## Nitrogen interstitials and their calculated maximum shift of a host atom, defect formation energy and density of states near the Fermi level

The table below lists 10 nitrogen interstitials with their maximum shift of a host atom, defect formation energy and density of states near the Fermi level. All of these values come from PBEsol calculations run in the unnamed plane-wave code.

```
crystal     crystal structure                            defect  max. shift of a host atom (Å)  defect formation energy (eV)  DOS within 0.4 eV of the Fermi level (states/eV per atom)
WMo2C3                  P-6m2  N interstitial, cell of 25 atoms                          0.620                          3.78                                                       0.19
Y2Sc3N5                  R-3m  N interstitial, cell of 41 atoms                          0.627                          2.61                                                       0.10
Cu3Ge                P6_3/mmc  N interstitial, cell of 25 atoms                          0.400                          2.37                                                       0.29
Ta2W2Si7Ge                 Cm  N interstitial, cell of 37 atoms                          0.147                          1.66                                                       0.26
Mo                        bcc  N interstitial, cell of 33 atoms                          0.360                          0.40                                                       0.69
HfH2                   I4/mmm  N interstitial, cell of 25 atoms                          0.150                         −0.02                                                       0.25
Ru6WMo                  P-6m2  N interstitial, cell of 25 atoms                          0.130                         −0.18                                                       0.77
Ta4Nb4CN3                P3m1  N interstitial, cell of 49 atoms                          0.136                         −1.62                                                       0.42
Nb4C3                    R-3m  N interstitial, cell of 29 atoms                          0.032                         −2.75                                                       0.32
Ti7TaC4                   R3m  N interstitial, cell of 25 atoms                          0.074                         −4.26                                                       0.49
```

In general, a higher density of states near the Fermi level comes with a lower defect formation energy in this table, with some exceptions. Not every pair fits. For the N interstitial in Mo the density of states near the Fermi level is 0.69 states/eV per atom and for the N interstitial in Nb4C3 it is 0.32 states/eV per atom, so the N interstitial in Mo is ahead there. Its defect formation energy, however, is higher: 0.40 eV for the N interstitial in Mo, −2.75 eV for the N interstitial in Nb4C3. The N interstitial in Cu3Ge and the N interstitial in HfH2 break the pattern too. The N interstitial in Cu3Ge has the higher density of states near the Fermi level of the two (0.29 states/eV per atom against 0.25 states/eV per atom), but its defect formation energy of 2.37 eV is higher than the −0.02 eV of the N interstitial in HfH2. Of all the crystals here, the N interstitial in Ru6WMo has the highest density of states near the Fermi level, at 0.77 states/eV per atom, and the N interstitial in Y2Sc3N5 has the lowest, at 0.10 states/eV per atom. Group the crystals into those that contain molybdenum, 3 of them, and the others. The mean density of states near the Fermi level is 0.55 states/eV per atom for the first group and 0.30 states/eV per atom for the second. Each defect is neutral, and its energy is given for atoms exchanged with the pure elements.